### Point defects in crystals that contain oxygen: outward shift of the neighbours and gap between filled and empty levels

The table lists outward shift of the neighbours and gap between filled and empty levels for 9 point defects in crystals that contain oxygen. All values are calculated with r2SCAN+rVV10 in the unnamed code.

| crystal | crystal structure | defect | mean outward shift of neighbours (Å) | gap between filled and empty levels (eV) |
|---|---|---|---|---|
| ScAl3O6 | R3 | Al vacancy (site 3 of 3), cell of 39 atoms | 0.2 | 0.12 |
| CoMoTeO6 | – | O vacancy (1-fold site), sheet, cell of 35 atoms | 0.0 | 1.06 |
| Ba3SrMo4O16 | P1 | O vacancy (site 7 of 16), cell of 23 atoms | 0.1 | 1.66 |
| MnNiHO3 | Cmc2_1 | Mn vacancy, cell of 23 atoms | 0.1 | 0.59 |
| LiGaMo2O8 | P-1 | O vacancy (site 4 of 8), cell of 23 atoms | −0.1 | 1.94 |
| MgH2O2 | P-3m1 | Mg vacancy, cell of 44 atoms | 0.3 | 0.00 |
| MgZn2O3 | Cm | Zn-on-Mg antisite (site 2 of 2), cell of 36 atoms | 0.0 | 1.83 |
| CdSiSnO5 | C2/c | Si-on-Sn antisite, cell of 48 atoms | −0.2 | 2.77 |
| Y2Mn2O7 | Fd-3m | Y vacancy, cell of 43 atoms | −0.1 | 0.07 |

Mostly, a crystal with a larger outward shift of the neighbours has a smaller gap between filled and empty levels. An exception is the O vacancy in Ba3SrMo4O16: its outward shift of the neighbours is larger than that of the Y vacancy in Y2Mn2O7 (0.1 Å against −0.1 Å), yet its gap between filled and empty levels is larger (1.66 eV against 0.07 eV). Gap between filled and empty levels is largest for the Si-on-Sn antisite in CdSiSnO5 (2.77 eV) and smallest for the Mg vacancy in MgH2O2 (0.00 eV).